### Calculated shear modulus and minimum optical phonon frequency for crystals of space group C2

Below are the shear modulus and minimum optical phonon frequency for 16 crystals of space group C2. All values come from PET-OMat-S calculations that I ran in UPET.

```json
[
  {"crystal": "MgAl2Se2S2", "shear modulus (GPa)": 20.8, "min. optical phonon at Γ (cm⁻¹)": 86.31},
  {"crystal": "Sc3B5N8", "shear modulus (GPa)": 55.7, "min. optical phonon at Γ (cm⁻¹)": 107.84},
  {"crystal": "V2MnCuSe7", "shear modulus (GPa)": 9.5, "min. optical phonon at Γ (cm⁻¹)": 31.63},
  {"crystal": "CdHg5Te6", "shear modulus (GPa)": 9.6, "min. optical phonon at Γ (cm⁻¹)": 20.25},
  {"crystal": "Mg4Hg2Te4SeS", "shear modulus (GPa)": 13.5, "min. optical phonon at Γ (cm⁻¹)": 18.29},
  {"crystal": "Mg3Zn3Ga4N8", "shear modulus (GPa)": 42.5, "min. optical phonon at Γ (cm⁻¹)": 44.07},
  {"crystal": "Hf2Si3Ge", "shear modulus (GPa)": 86.2, "min. optical phonon at Γ (cm⁻¹)": 108.61},
  {"crystal": "Ta2W2MoN5", "shear modulus (GPa)": 172.3, "min. optical phonon at Γ (cm⁻¹)": 142.46},
  {"crystal": "V2AuRuO7", "shear modulus (GPa)": 40.3, "min. optical phonon at Γ (cm⁻¹)": 76.79},
  {"crystal": "Al3GaFe2", "shear modulus (GPa)": 60.1, "min. optical phonon at Γ (cm⁻¹)": 106.54},
  {"crystal": "In4NiAuSn4", "shear modulus (GPa)": 17.0, "min. optical phonon at Γ (cm⁻¹)": 39.52},
  {"crystal": "Al2Cu2Te3S", "shear modulus (GPa)": 24.5, "min. optical phonon at Γ (cm⁻¹)": 55.43},
  {"crystal": "TaCrP8", "shear modulus (GPa)": 66.0, "min. optical phonon at Γ (cm⁻¹)": 122.53},
  {"crystal": "In2Cu2SeS3", "shear modulus (GPa)": 23.9, "min. optical phonon at Γ (cm⁻¹)": 62.26},
  {"crystal": "Ta3SiGe5", "shear modulus (GPa)": 96.1, "min. optical phonon at Γ (cm⁻¹)": 85.63},
  {"crystal": "TaNb3P4", "shear modulus (GPa)": 110.2, "min. optical phonon at Γ (cm⁻¹)": 132.39}
]
```

Ta2W2MoN5 has the highest shear modulus in the table, at 172.3 GPa, and V2MnCuSe7 the lowest shear modulus, at 9.5 GPa. Crystals with a higher shear modulus tend to have a higher minimum optical phonon frequency as well, though not in every case. Not every crystal fits. Compared with MgAl2Se2S2, Mg3Zn3Ga4N8 has a higher shear modulus (42.5 GPa versus 20.8 GPa) but a lower minimum optical phonon frequency (44.07 cm⁻¹ versus 86.31 cm⁻¹). I split the table into the 4 crystals that contain tantalum and the remainder. The mean shear modulus is 111.2 GPa in the first group and 33.6 GPa in the second.